We calculate the effective hole mass, band gap and elastic constant C13 of 8 crystals of space group R-3m with PBE, using GPAW 26.7.0, and collect the results in the table below.

| crystal | hole mass (mₑ) | band gap (eV) | C13 (GPa) |
|---|---|---|---|
| HfSi5N8 | 0.6 | 1.865 | 115 |
| ScInN2 | 0.4 | 1.887 | 86 |
| SiGe | 0.1 | 0.398 | 30 |
| NaYS2 | 0.6 | 2.323 | 22 |
| KYS2 | 0.6 | 2.360 | 22 |
| Li4SeS | 0.6 | 3.009 | 18 |
| K2HCl | 5.0 | 3.729 | 10 |
| CsRbI2 | 1.3 | 3.818 | 7 |

Sort the table by band gap, and the elastic constant C13 mostly decreases along it. HfSi5N8 and SiGe go against the tendency. The band gap of HfSi5N8 is larger (1.865 eV, compared with 0.398 eV), and still its elastic constant C13 is higher: 115 GPa compared with 30 GPa.